This page collects calculated values of minimum direct gap, electron affinity and ionisation energy for 17 films with (11-20) faces. All calculations were carried out in GPAW with PBE. Structural relaxation was carried out beforehand with LDA, and the resulting structures were used without further change.

| crystal | crystal structure | film | minimum direct gap (eV) | electron affinity (eV) | ionisation energy (eV) |
|---|---|---|---|---|---|
| AlInAsP(11-20) | R3m | 4.0 Å | 2.073 | 3.5 | 5.416 |
| LiBSe2(11-20) | P3m1 | 7.0 Å | 1.451 | 3.4 | 4.724 |
| Si3GeSnC3(11-20) | P3m1 | 6.7 Å | 0.587 | 4.1 | 4.438 |
| Ga2BiAs(11-20) | R3m | 10.5 Å | 0.363 | 4.0 | 4.326 |
| AlGa2Sb3(11-20) | P3m1 | 4.3 Å | 1.334 | 3.7 | 4.894 |
| AlGaSbAs(11-20) | R3m | 8.3 Å | 1.141 | 4.1 | 4.889 |
| Al2Ga2In2SbAs5(11-20) | – | 8 Å, Sb at the surface | 1.450 | 3.8 | 4.814 |
| Ga4BiSbP2(11-20) | – | 8 Å, Bi at the surface | 1.189 | 3.7 | 4.575 |
| InCuPI(11-20) | R3m | 14.5 Å | 0.927 | 3.9 | 4.865 |
| MgCdTe2(11-20) | P3m1 | 9.1 Å | 2.188 | 3.4 | 5.614 |
| GaInTe2(11-20) | R-3m | 4.2 Å | 0.427 | 4.7 | 5.113 |
| LiZnSb(11-20) | P6_3mc | 6.5 Å | 0.790 | 4.0 | 4.353 |
| Na2BrCl(11-20) | R-3m | 15.9 Å | 4.131 | 1.9 | 6.011 |
| HgZnTe2(11-20) | R3m | 4.4 Å | 1.957 | 3.2 | 5.037 |
| In3AsP2(11-20) | P3m1 | 4.2 Å | 2.042 | 3.4 | 5.158 |
| Ga3SbP2(11-20) | P3m1 | 6.0 Å | 0.267 | 4.9 | 5.096 |
| GaBP2(11-20) | R3m | 3.5 Å | 1.621 | 3.9 | 5.473 |

The largest minimum direct gap in the table belongs to Na2BrCl(11-20) (4.131 eV), and the smallest to Ga3SbP2(11-20) (0.267 eV). Crystals with a larger minimum direct gap tend to have a smaller electron affinity, although the trend is not without exceptions. A case that does not fit is the comparison of GaBP2(11-20) (minimum direct gap 1.621 eV, electron affinity 3.9 eV) with AlGa2Sb3(11-20) (minimum direct gap 1.334 eV, electron affinity 3.7 eV), where the larger minimum direct gap is accompanied by a larger electron affinity. The 8 crystals that contain gallium have a mean minimum direct gap of 0.974 eV, compared with 1.794 eV for the others.